How crystals of three elements compare in density and mean nearest-neighbour distance

The table below lists the density and mean nearest-neighbour distance of 12 crystals of three elements, all calculated with PBE in CP2K 2026.2.

| crystal | structure | density (g/cm³) | mean nearest-neighbour distance (Å) |
|---|---|---|---|
| MgSn5As4 | P-42m | 4.89 | 2.894 |
| Mg2AuGe | F-43m | 6.90 | 2.919 |
| InTlSe2 | I4/mcm | 6.62 | 2.866 |
| AlCuRu | half-Heusler | 6.90 | 2.465 |
| ScInO3 | R3m | 5.19 | 2.105 |
| ZnGeN2 | Pna2_1 | 5.80 | 1.927 |
| WSO6 | P4mm | 5.00 | 1.613 |
| BaAgAs | P6_3/mmc | 6.13 | 2.979 |
| TaSiC2 | P6_3mc | 7.84 | 1.965 |
| AlBAs2 | P3m1 | 4.16 | 2.207 |
| NbWO5 | Amm2 | 6.15 | 1.919 |
| GaIr2Bi | P-6m2 | 13.96 | 2.640 |

Set against each other, the densities and mean nearest-neighbour distances of these crystals scatter without a clear pattern. At the top stands GaIr2Bi, whose density of 13.96 g/cm³ is the highest in the table. At the other end lies AlBAs2, at 4.16 g/cm³.